## Surface energy and mean nearest-neighbour distance of films that contain tungsten

We calculated surface energy and mean nearest-neighbour distance for 12 films that contain tungsten. The method was PET-OMat-S, and the program was UPET.

```
crystal,crystal structure,film,surface energy (J/m²),mean nearest-neighbour distance (Å)
HfCrW2N2(110),P4mm,6.4 Å,1.751,2.09
TaW3Si8(001),C2/m,4.0 Å,2.193,2.54
TaWN2(100),Imm2,4.4 Å,2.289,2.10
WMo2(110),I4/mmm,6.6 Å,2.973,2.67
Co3W(0001),P6_3/mmc,4.1 Å,2.542,2.39
Nb5W2(100),I4/mmm,6.4 Å,2.728,2.71
W6Mo(110),C2/m,4.3 Å,3.217,2.51
TiWC2(11-20),R-3m,6.1 Å,2.648,2.08
TiIr2WO8(001),Immm,9.8 Å,1.061,1.98
NbW2MoSi8(010),Cmmm,7.9 Å,2.127,2.54
NbW2(001),I4/mmm,19.4 Å,4.169,2.74
W4Mo(0001),R-3m,13.7 Å,3.591,2.66
```

NbW2(001) has the largest mean nearest-neighbour distance in the table, at 2.74 Å. TiIr2WO8(001) has the smallest, at 1.98 Å. Sorting by the surface energy roughly sorts the crystals by the mean nearest-neighbour distance as well, in the same direction. TiWC2(11-20) and NbW2MoSi8(010) go against the tendency. The surface energy is higher for TiWC2(11-20), at 2.648 J/m² against 2.127 J/m². Its mean nearest-neighbour distance is still smaller, at 2.08 Å against 2.54 Å.